# Crystals of space group Pmmm that contain silicon compared by formation energies

We calculated the formation energies of 17 crystals of space group Pmmm that contain silicon with r2SCAN, running the calculations in GPAW 26.7.0. The table gathers the results. The mean atomic mass in the table is not a result of the calculations. It follows directly from the chemical formula.

| crystal | formation energy (eV/atom) | mean atomic mass (u) |
|---|---|---|
| TiSi2SnO8 | -2.5109 | 29 |
| WSi2GeO8 | -2.1981 | 37 |
| CoNi3Si8 | -0.3914 | 38 |
| TiCo2RuSi8 | -0.3297 | 41 |
| Ti2NbVSi4 | -0.4223 | 44 |
| Ti2V2Si3Ge | -0.3769 | 44 |
| CoNiPd2Si8 | -0.2621 | 46 |
| TiVSiGe | -0.3578 | 50 |
| CoPd3Si8 | -0.2151 | 50 |
| Co2PtRuSi8 | -0.3793 | 53 |
| Ti2TaVSi4 | -0.4016 | 55 |
| ZrHf7Si8 | -0.4626 | 98 |
| ZrTa7Si8 | -0.2613 | 99 |
| Zr2SiGeTe8 | -0.3049 | 109 |
| Ta2SiGe | -0.1330 | 116 |
| Hf2SiGeTe8 | -0.2696 | 123 |
| W2SiGeTe8 | 0.2895 | 124 |

The highest formation energy belongs to W2SiGeTe8 (0.2895 eV/atom), the lowest to TiSi2SnO8 (-2.5109 eV/atom). There is a tendency here, though not a strict law. A higher mean atomic mass generally goes with a higher formation energy. The trend breaks for ZrHf7Si8 and TiCo2RuSi8: ZrHf7Si8 has a higher mean atomic mass (98 u, against 41 u for TiCo2RuSi8), but the formation energy of ZrHf7Si8 is lower, at -0.4626 eV/atom against -0.3297 eV/atom. The same kind of deviation appears for Ti2TaVSi4 and CoNiPd2Si8. Although Ti2TaVSi4 has the higher mean atomic mass of the two (55 u versus 46 u), its formation energy is lower: -0.4016 eV/atom for Ti2TaVSi4 and -0.2621 eV/atom for CoNiPd2Si8.